The Debye temperature and mean nearest-neighbour distance of 13 crystals of space group Pmm2 that contain platinum appear in the table that follows. They come from calculations with PET-OMat-S, carried out in UPET. The mean atomic mass is not a result of the calculations. It follows directly from the chemical formula.

\begin{tabular}{lrrr}
\hline
crystal & elastic Debye temperature (K) & mean atomic mass (u) & mean nearest-neighbour distance (Å) \\
\hline
BaSrAl2Pt2 & 143.92 & 111.5 & 2.817 \\
MnCuAuPt & 264.77 & 127.6 & 2.700 \\
NiCuAuPt & 267.57 & 128.6 & 2.646 \\
NbPtIrW5 & 309.65 & 174.9 & 2.590 \\
Nb2NiPt & 319.52 & 109.9 & 2.755 \\
Zr2PdPtSiGe & 326.26 & 97.4 & 2.644 \\
MnCo2Pt & 333.13 & 92.0 & 2.506 \\
Fe2Ni2PdPt3 & 336.41 & 115.1 & 2.627 \\
MnNi4PdPt2 & 346.34 & 98.3 & 2.594 \\
Co4Ni2Cu5Pt & 362.16 & 72.2 & 2.493 \\
AlCoNiPt & 366.14 & 84.9 & 2.554 \\
Fe3CoNi5Pt3 & 390.23 & 92.1 & 2.588 \\
CoNiPtRu & 403.28 & 103.4 & 2.555 \\
\hline
\end{tabular}

As a general tendency, where the Debye temperature is higher, the mean nearest-neighbour distance is smaller. Compare Fe3CoNi5Pt3 with MnCo2Pt. The Debye temperature of Fe3CoNi5Pt3 is higher (390.23 K against 333.13 K), while its mean nearest-neighbour distance is larger (2.588 Å against 2.506 Å). Comparing CoNiPtRu with Co4Ni2Cu5Pt gives another exception. Although CoNiPtRu has the higher Debye temperature, at 403.28 K against 362.16 K, its mean nearest-neighbour distance of 2.555 Å is larger than the 2.493 Å found for Co4Ni2Cu5Pt. Of the crystals listed, 5 contain cobalt. Their mean Debye temperature is 370.99 K, against 289.31 K for the others.